### Table of crystals of space group Pnma with computed linear thermal expansion coefficient at 300 K, heat capacity at 300 K and maximum zone-centre phonon frequency without LO shift

We computed linear thermal expansion coefficient at 300 K, heat capacity at 300 K and maximum zone-centre phonon frequency without LO shift with PET-OMAD-S in UPET for 18 crystals of space group Pnma, and the table gives the results.

```
crystal  linear thermal expansion at 300 K (×10⁻⁶/K)  isobaric heat capacity at 300 K (J/(K·mol of atoms))  max. phonon at Γ, no LO shift (cm⁻¹)
BaH2                                              18                                                    16                                   948
ZrPtSi                                             9                                                    23                                   372
TlAgTe                                            16                                                    25                                   145
ZrNiSi                                             9                                                    22                                   401
TiB                                                6                                                    18                                   756
LaSi                                              13                                                    24                                   313
ZrMoSi                                             7                                                    22                                   394
MoP                                                6                                                    22                                   418
ZrSi                                               9                                                    22                                   391
Mg2Ge                                             23                                                    24                                   289
HfRuSi                                             8                                                    23                                   402
TiPdSi                                             9                                                    22                                   405
PbBr2                                             32                                                    26                                   141
HfPtSi                                             9                                                    23                                   381
PbCl2                                             24                                                    25                                   215
Ba2Si                                             19                                                    25                                   216
TaPtSi                                             9                                                    23                                   409
PdSi                                              11                                                    23                                   382
```

Averaged over the 11 crystals that contain silicon, the linear thermal expansion coefficient at 300 K is 10 ×10⁻⁶/K, compared with 18 ×10⁻⁶/K for the rest. There is a clear tendency in the table for a higher maximum zone-centre phonon frequency without LO shift to come with a smaller linear thermal expansion coefficient at 300 K. The tendency does not hold for BaH2 compared with ZrMoSi. Although the maximum zone-centre phonon frequency without LO shift of BaH2 is higher, at 948 cm⁻¹ against 394 cm⁻¹, its linear thermal expansion coefficient at 300 K of 18 ×10⁻⁶/K is larger than the 7 ×10⁻⁶/K of ZrMoSi.